This memo covers 11 films with (001) faces that contain copper. For each, work function and density of states near the Fermi level were calculated with PBE, using GPAW 26.7.0.

\begin{tabular}{lrrrr}
\hline
crystal & crystal structure & film & work function (eV) & DOS within 0.2 eV of the Fermi level (states/eV per atom) \\
\hline
CuS(001) & Cmcm & 21.9 Å & 3.74 & 0.25 \\
Zn2Cu3(001) & Immm & 13.3 Å & 4.41 & 0.28 \\
Cu3AuPt(001) & – & 13 Å, Au at the surface & 5.02 & 0.43 \\
AlNiCu3(001) & – & 11 Å, Al at the surface & 4.41 & 0.44 \\
Al3InCu(001) & – & 12 Å, In at the surface & 3.97 & 0.46 \\
AlNi3CuSn(001) & – & 13 Å, Al at the surface & 4.35 & 0.55 \\
Cu2Pt(001) & – & 11 Å, Pt at the surface & 5.61 & 0.66 \\
CuF2(001) & P2\_1/c & 9.4 Å & 7.27 & 0.84 \\
Ni3CuSn2(001) & Immm & 6.4 Å & 4.40 & 0.89 \\
Cu2Ir(001) & – & 11 Å, Ir at the surface & 5.64 & 0.97 \\
Fe2CuAuBi2(001) & – & 8 Å, Bi at the surface & 3.83 & 1.04 \\
\hline
\end{tabular}

Knowing the density of states near the Fermi level of a crystal in this table does not help predict its work function. The density of states near the Fermi level ranges from 0.25 states/eV per atom for CuS(001) to 1.04 states/eV per atom for Fe2CuAuBi2(001).